For 13 crystals that contain selenium, minimum direct gaps were calculated with LDA in Quantum ESPRESSO and are given in the table. Relaxation of the structures had been done with PBE+D3(BJ), ahead of the calculations listed here. Mean atomic masses were taken from the formulas and were not a result of the calculations.

```
crystal     structure  minimum direct gap (eV)  mean atomic mass (u)
Hf2Se3S         P-3m1                    1.144                 104.3
WSeS           P6_3mc                    1.698                  98.3
HfSeS              Pm                    0.324                  96.5
Sb2Se3           Pnma                    0.745                  96.1
ZrHf3Se4S4         Pm                    0.555                  89.2
ZrHfSe2S2          Pm                    0.522                  82.0
As2Se3           C2/m                    0.559                  77.4
Cu2WSe2S2        Fmm2                    1.306                  76.1
W2Mo2SeS7        P3m1                    1.102                  71.9
FeSe2            Pnnm                    0.812                  71.3
AsPSe3           C2/m                    0.306                  68.6
Ga4Se3S           R3m                    0.701                  68.5
Al4Te2SeS          Pm                    0.895                  59.3
```

The minimum direct gap and the mean atomic mass did not follow each other in any clear way here. The largest minimum direct gap was found for WSeS, at 1.698 eV. The smallest minimum direct gap was that of AsPSe3, at 0.306 eV. Of the crystals listed, 3 contain tungsten. Their mean minimum direct gap was 1.369 eV, that of the others 0.656 eV. These results say nothing about whether each crystal can be made. Some of them exist only on paper.